## Single layers compared by ionisation energy and band gap

Here are 16 single layers with their ionisation energy and band gap, all calculated with HSE03 in VASP. These values use structures that I first relax with PBEsol.

```
crystal    ionisation energy (eV)  band gap (eV)
ZrSe2                         5.9          0.894
In2Se3                        6.6          0.934
CdSe                          5.4          1.015
Hf2Se3S                       6.0          1.039
BaBi2Te4                      6.0          1.535
ZrHfP2ICl                     5.9          1.592
HfS3                          6.4          1.722
ZrHfS6                        6.4          1.730
ZrHf2S6                       6.8          1.742
Sb2S3                         6.4          1.810
TiCdBr6                       7.7          2.420
TiCdBr5Cl                     7.7          2.435
PtS2                          6.8          2.441
TiCdBrCl5                     8.2          2.870
TiCdCl6                       8.6          3.163
PbCl2                         7.8          3.803
```

TiCdCl6 has the highest ionisation energy in the table, 8.6 eV, and CdSe the lowest, 5.4 eV. The ionisation energy and the band gap mostly go together. A higher ionisation energy usually comes with a larger band gap. In2Se3 and ZrHfP2ICl go against this: In2Se3 has the higher ionisation energy (6.6 eV against 5.9 eV), yet its band gap is smaller, 0.934 eV against 1.592 eV. I find the same kind of exception when I compare TiCdBr6 with PtS2. With 7.7 eV against 6.8 eV, TiCdBr6 has the higher ionisation energy, and still its band gap is smaller: 2.420 eV, where PtS2 gives 2.441 eV. Averaged over the crystals that contain titanium, 4 in all, the ionisation energy is 8.1 eV. For the rest it is 6.4 eV.